### Computed values of longitudinal speed of sound, minimum optical phonon frequency, density and maximum zone-centre phonon frequency without LO shift: crystals of space group P2/m

Values of longitudinal speed of sound, minimum optical phonon frequency, density and maximum zone-centre phonon frequency without LO shift are given for 17 crystals of space group P2/m. All were calculated with PET-OMat-S in UPET.

| crystal | longitudinal speed of sound (km/s) | min. optical phonon at Γ (cm⁻¹) | density (g/cm³) | max. phonon at Γ, no LO shift (cm⁻¹) |
|---|---|---|---|---|
| Zr2TiN3 | 7.93 | 127.4 | 6.625 | 575.05 |
| Sc7GaN8 | 9.02 | 75.5 | 4.541 | 650.16 |
| Hf3NbO8 | 6.27 | 71.2 | 8.292 | 764.82 |
| TiNbN2 | 7.95 | -85.9 | 6.783 | 571.79 |
| Pb6Te2SeS3 | 3.18 | -53.2 | 7.633 | 177.32 |
| HfNb2VN4 | 6.86 | -183.5 | 9.128 | 581.79 |
| Ta3Nb2Ru5 | 5.25 | -82.8 | 12.760 | 230.80 |
| Hf5TiN6 | 5.92 | 102.9 | 12.470 | 540.91 |
| Y4Sc3GaN8 | 7.45 | -72.1 | 5.385 | 588.49 |
| Fe2CoPd | 5.13 | 88.3 | 9.121 | 283.45 |
| CoPd2Pt | 4.43 | 57.5 | 13.408 | 240.05 |
| NaScZn4As4 | 4.48 | 59.3 | 5.193 | 221.26 |
| LaVMo2 | 4.01 | 68.2 | 7.883 | 236.74 |
| Fe2Ni8PdPt | 5.21 | 79.1 | 10.345 | 266.94 |
| CaLuScTe2Se2 | 3.66 | 60.7 | 5.374 | 232.83 |
| Zr2CrMo5N8 | 7.89 | -164.5 | 8.234 | 579.16 |
| MnFe3 | 5.82 | 158.3 | 8.254 | 313.36 |

Pb6Te2SeS3 has the lowest longitudinal speed of sound in the table, at 3.18 km/s. The highest longitudinal speed of sound, 9.02 km/s, is found for Sc7GaN8. The table shows a tendency for the maximum zone-centre phonon frequency without LO shift to be higher in crystals whose longitudinal speed of sound is higher. An exception is TiNbN2: its longitudinal speed of sound is higher than that of Hf3NbO8 (7.95 km/s against 6.27 km/s), but its maximum zone-centre phonon frequency without LO shift is lower (571.79 cm⁻¹ against 764.82 cm⁻¹). The 7 crystals that contain nitrogen have a mean longitudinal speed of sound of 7.57 km/s, the remaining ones a mean of 4.74 km/s. In the phonon frequencies listed here, a negative value represents an imaginary frequency, and an imaginary frequency means the structure is unstable in the given form.